**Table of volume per atom, minimum optical phonon frequency and density for crystals that contain germanium**

The table holds 6 crystals that contain germanium with their volume per atom, minimum optical phonon frequency and density, all calculated with RPBE using VASP.

```json
[
  {"crystal": "MoGe2 (I4/mmm)", "volume per atom (Å³)": 15.665, "min. optical phonon at Γ (cm⁻¹)": 179.3, "density (g/cm³)": 8.52},
  {"crystal": "CoGe (P2_13)", "volume per atom (Å³)": 12.766, "min. optical phonon at Γ (cm⁻¹)": 129.0, "density (g/cm³)": 8.56},
  {"crystal": "SiGe7 (Pmm2)", "volume per atom (Å³)": 24.238, "min. optical phonon at Γ (cm⁻¹)": 72.2, "density (g/cm³)": 4.59},
  {"crystal": "SiGe3 (P-3m1)", "volume per atom (Å³)": 23.607, "min. optical phonon at Γ (cm⁻¹)": 54.5, "density (g/cm³)": 4.33},
  {"crystal": "SiGeSn2 (P3m1)", "volume per atom (Å³)": 29.848, "min. optical phonon at Γ (cm⁻¹)": 43.1, "density (g/cm³)": 4.70},
  {"crystal": "Ge2SnO6 (C222)", "volume per atom (Å³)": 19.130, "min. optical phonon at Γ (cm⁻¹)": -112.7, "density (g/cm³)": 3.47}
]
```

MoGe2 has the highest minimum optical phonon frequency in the table (179.3 cm⁻¹), and Ge2SnO6 has the lowest minimum optical phonon frequency (-112.7 cm⁻¹). Crystals with a higher minimum optical phonon frequency mostly have a higher density as well, though not in every case. I note MoGe2 as an exception. Against CoGe, it has the higher minimum optical phonon frequency (179.3 cm⁻¹ against 129.0 cm⁻¹), while its density is lower (8.52 g/cm³ against 8.56 g/cm³). Keep in mind that RPBE volumes are usually somewhat larger than measured, so the densities are somewhat too low. Reading the phonon table, keep in mind that I give imaginary frequencies with a minus sign. Each of these means the structure is not stable in the form I computed.